Calculated lattice parameter a and formation energy of crystals of space group Pm-3m

For 9 crystals of space group Pm-3m, we calculated the lattice parameter a and formation energy with PW91, using GPAW 26.7.0, and collect the results in the following table. The column with the mean atomic mass contains no calculated values. These follow from the formula of each crystal.

| crystal | mean atomic mass (u) | a (Å) | formation energy (eV/atom) |
|---|---|---|---|
| MgZn3O4 | 35.6 | 4.30 | -1.6855 |
| Zr3TaC4 | 62.8 | 4.64 | -0.9106 |
| Na4H3F | 14.2 | 4.78 | -0.8424 |
| Mg3ZnO4 | 25.3 | 4.27 | -2.4058 |
| Zr3NbC4 | 51.8 | 4.64 | -0.8907 |
| Na4HF3 | 18.7 | 4.70 | -2.1074 |
| Zr3VC4 | 46.6 | 4.59 | -0.7068 |
| Zr3HfC4 | 62.5 | 4.69 | -0.9770 |
| Zr4Se3S | 79.2 | 5.42 | -1.1185 |

The lattice parameter a is largest for Zr4Se3S (5.42 Å) and smallest for Mg3ZnO4 (4.27 Å). The formation energy does not follow the lattice parameter a in any obvious way here. Although the lattice parameter a of Na4HF3 (4.70 Å) is close to that of Zr3HfC4 (4.69 Å), the two differ clearly in formation energy, with -2.1074 eV/atom and -0.9770 eV/atom.